In this example we look at 21 crystals that contain chlorine. For each of them the table gives the Young's modulus, bulk modulus, Poisson's ratio and mean nearest-neighbour distance, all calculated with PET-OMAD-S+D3(BJ) using UPET.

| crystal | Young's modulus (GPa) | bulk modulus (GPa) | Poisson's ratio | mean nearest-neighbour distance (Å) |
|---|---|---|---|---|
| AlClO (Pmmn) | 104.0 | 58 | 0.201 | 2.00 |
| ZrTiN2Cl2 (P2/m) | 71.9 | 65 | 0.316 | 2.20 |
| BaCl2 (CdI2 type) | 58.6 | 18 | -0.045 | 3.03 |
| MgCl2 (CdI2 type) | 47.0 | 32 | 0.254 | 2.48 |
| Mg6P3Br2Cl (R32) | 45.3 | 52 | 0.356 | 2.56 |
| BeCl2 (CdI2 type) | 41.5 | 34 | 0.294 | 2.23 |
| Mg2ZnCl6 (C2/m) | 35.4 | 26 | 0.274 | 2.45 |
| MgCdCl4 (C2/m) | 34.2 | 25 | 0.276 | 2.51 |
| MgCl2 (R-3m) | 33.3 | 26 | 0.283 | 2.48 |
| Cu4Br3Cl (P-43m) | 27.5 | 63 | 0.427 | 2.31 |
| Mg4AsBr3Cl2 (P-62m) | 27.4 | 35 | 0.371 | 2.54 |
| Cu2BrCl (P-4m2) | 27.2 | 65 | 0.431 | 2.29 |
| Mg4AsBr4Cl (P-6) | 25.4 | 34 | 0.376 | 2.56 |
| Cs4Pb4BrCl11 (Pm) | 24.3 | 21 | 0.303 | 2.92 |
| BaCl2 (fluorite) | 22.3 | 36 | 0.396 | 3.10 |
| YScCl6 (R3) | 20.6 | 15 | 0.277 | 2.49 |
| CuCl (zinc blende) | 20.2 | 70 | 0.452 | 2.26 |
| HfSnCl8 (P-1) | 20.0 | 14 | 0.254 | 2.37 |
| HfSnCl8 (P2) | 19.7 | 13 | 0.253 | 2.37 |
| Be2BrCl3 (Cm) | 19.4 | 13 | 0.246 | 2.04 |
| BeCl2 (Ibam) | 17.5 | 13 | 0.275 | 2.02 |

Reading down the column, we find that the Poisson's ratio is highest for CuCl, at 0.452, and lowest for BaCl2 (CdI2 type), at -0.045. The Poisson's ratio and the bulk modulus generally go up together here: where the Poisson's ratio is higher, the bulk modulus is usually higher too.

Not every pair follows the trend, however. Cs4Pb4BrCl11 has a higher Poisson's ratio than AlClO, with 0.303 compared with 0.201, but its bulk modulus of 21 GPa is lower than the 58 GPa of AlClO. The mean Poisson's ratio is 0.437 for the 3 crystals that contain copper and 0.276 for the crystals that remain.

A calculation of this kind does not reveal whether each crystal can be made in practice, and some of the crystals here exist only on paper.